## Calculated change in volume per atom and distance to the site's neighbours for zirconium-doped crystals

I ran SevenNet-l3i5 calculations in SevenNet on 12 zirconium-doped crystals to get their change in volume per atom and distance to the site's neighbours. The table gives the results.

| crystal | crystal structure | defect | change in volume (%) | mean distance to neighbours (Å) |
|---|---|---|---|---|
| GdO | zinc blende | Zr-doped, cell of 32 atoms | -4.72 | 2.078 |
| SrAg2 | Imma | Zr-doped, cell of 24 atoms | -3.58 | 3.496 |
| LaCuSeO | P4/nmm | Zr-doped, cell of 32 atoms | -2.88 | 2.089 |
| LaLuY2O6 | P3m1 | Zr-doped, cell of 30 atoms | -0.94 | 2.107 |
| LaY3O6 | P3m1 | Zr-doped, cell of 40 atoms | -0.73 | 2.103 |
| TaNbN2 | Imm2 | Zr-doped, cell of 36 atoms | 0.63 | 2.262 |
| TiNbSi4 | F222 | Zr-doped, cell of 36 atoms | 1.20 | 2.903 |
| TiAl3 | I4/mmm | Zr-doped, cell of 36 atoms | 1.21 | 2.898 |
| Ti2CuAg | P4mm | Zr-doped, cell of 32 atoms | 1.46 | 2.967 |
| Hf2TiCN2 | P-3m1 | Zr-doped, cell of 24 atoms | 2.07 | 2.250 |
| Na2TiMoO6 | R3 | Zr-doped, cell of 40 atoms | 2.07 | 2.066 |
| BaTiB2O6 | R-3 | Zr-doped, cell of 40 atoms | 2.34 | 2.098 |

The distance to the site's neighbours ranges from 2.066 Å for Zr-doped Na2TiMoO6 to 3.496 Å for Zr-doped SrAg2. As far as I can tell, the distance to the site's neighbours and the change in volume per atom vary independently in this table. For the 6 entries that contain oxygen, the mean distance to the site's neighbours comes to 2.090 Å, compared with 2.796 Å for all others.